The table lists the effective hole mass and band gap of 14 crystals that contain gold, calculated with r2SCAN in the unnamed plane-wave code. Unlike the other columns, the mean atomic mass follows directly from the formula.

```
crystal,structure,hole mass (mₑ),band gap (eV),mean atomic mass (u)
Au3N,ReO3 type,0.20,0.433,151.2
TlAu7O4,C2/m,0.38,1.037,137.3
Cs4Au6S5,P31m,2.63,2.562,124.9
AuBiS2,P-6m2,0.46,0.944,117.5
NbAu3Se2S2,Cmm2,0.47,0.672,113.2
AgAuO,Cmme,0.39,0.769,106.9
AlCd2AuSe4,I-42m,0.31,0.683,95.6
AlAuSe2,I-42d,0.27,0.617,95.5
ScAuC,P6_3mc,0.39,0.481,84.6
GaAuS2,I-42d,0.20,0.364,82.7
GaAuSnS4,I-4,0.43,1.266,73.4
Ga2CuAuS4,I-4,0.44,0.811,66.0
Mg2GaAuS4,I-42m,1.87,1.853,55.4
Na6AgAuO4,Cmmm,4.44,2.113,42.2
```

Crystals with a larger band gap tend to have a larger effective hole mass, though not in every case. One exception is TlAu7O4. It has a larger band gap than NbAu3Se2S2, 1.037 eV against 0.672 eV, but a smaller effective hole mass, 0.38 mₑ against 0.47 mₑ. Likewise, AlCd2AuSe4 does not follow the tendency relative to ScAuC. Its band gap is larger (0.683 eV against 0.481 eV), and its effective hole mass is nevertheless smaller (0.31 mₑ against 0.39 mₑ).